## Table of minimum direct gaps for crystals that contain tin

Here are minimum direct gaps for 15 crystals that contain tin. The calculations used LDA and were carried out in FLEUR. Geometries were taken from an r2SCAN relaxation done beforehand. The column of mean atomic mass comes from the chemical formula alone.

```
crystal     structure  mean atomic mass (u)  minimum direct gap (eV)
CdSnS2          P-4m2                    74                    0.802
Cs2SnPbBr6      Fm-3m                   107                    0.937
GeSnO4           Cmmm                    43                    0.969
Rb2SnBr6        Fm-3m                    85                    1.071
Mg4ZnSnO6       P-3m1                    31                    1.101
SnSeS              Cc                    77                    1.349
Si7SnC8         F-43m                    26                    1.421
SiGeSn2O8        C2/m                    39                    1.462
TiSnO4           Cmmm                    38                    1.613
TiSnPb2O6      P4/mmm                    68                    1.802
SnO2            Fd-3m                    50                    1.883
Sr2TiSnO6      P4/mmm                    44                    2.270
TiSnPb2O6         R3m                    68                    2.658
Ba3ZrSn2O9      P-3m1                    59                    2.910
HfSnO4         I4_1/a                    60                    3.068
```

The minimum direct gap ranges from 0.802 eV for CdSnS2 to 3.068 eV for HfSnO4. Sorting by minimum direct gap gives no clear order in mean atomic mass. The mean minimum direct gap is 1.974 eV for the 10 crystals that contain oxygen. For the remaining crystals it is 1.116 eV.